# Films that contain boron: density of states near the Fermi level and work function

This table covers 15 films that contain boron. Their density of states near the Fermi level and work function were calculated with LDA using CP2K. The geometries used here come from an earlier relaxation with PBEsol.

| crystal | crystal structure | film | DOS within 0.2 eV of the Fermi level (states/eV per atom) | work function (eV) |
|---|---|---|---|---|
| CoNiB2(100) | Pmn2_1 | 7.4 Å | 0.621 | 5.49 |
| MoB2(11-20) | R-3m | 4.5 Å | 0.338 | 5.33 |
| V3B4(100) | Immm | 4.4 Å | 0.576 | 5.11 |
| MnB(001) | Pnma | 6.1 Å | 0.749 | 4.72 |
| GaBSbN(11-20) | R3m | 5.2 Å | 0.234 | 4.77 |
| FeNiB(110) | Fmmm | 5.3 Å | 0.719 | 4.64 |
| Fe2B(101) | I4/mcm | 6.4 Å | 0.790 | 4.30 |
| YB12(001) | Fm-3m | 11.2 Å | 0.169 | 5.56 |
| FeNi3B2(110) | Fmm2 | 3.6 Å | 0.860 | 4.75 |
| AlGa2BN4(110) | – | 8 Å, B at the surface | 0.112 | 5.43 |
| AlFe2B2(100) | Cmmm | 5.8 Å | 0.824 | 4.83 |
| B2AsN(010) | C2/m | 4.0 Å | 0.205 | 4.89 |
| Fe4B3(001) | C2/c | 3.7 Å | 0.821 | 4.60 |
| FeB4(010) | Pnnm | 7.9 Å | 0.336 | 6.07 |
| FeB(001) | Pnma | 4.0 Å | 0.380 | 4.94 |

The density of states near the Fermi level ranges from 0.112 states/eV per atom for AlGa2BN4(110) to 0.860 states/eV per atom for FeNi3B2(110). A higher density of states near the Fermi level goes, on the whole, with a smaller work function. Compared with GaBSbN(11-20), CoNiB2(100) has a higher density of states near the Fermi level, 0.621 states/eV per atom against 0.234 states/eV per atom. Even so, its work function of 5.49 eV is larger than that of GaBSbN(11-20), 4.77 eV. Among the 3 crystals that contain nitrogen, the density of states near the Fermi level averages 0.184 states/eV per atom. The remaining crystals average 0.599 states/eV per atom.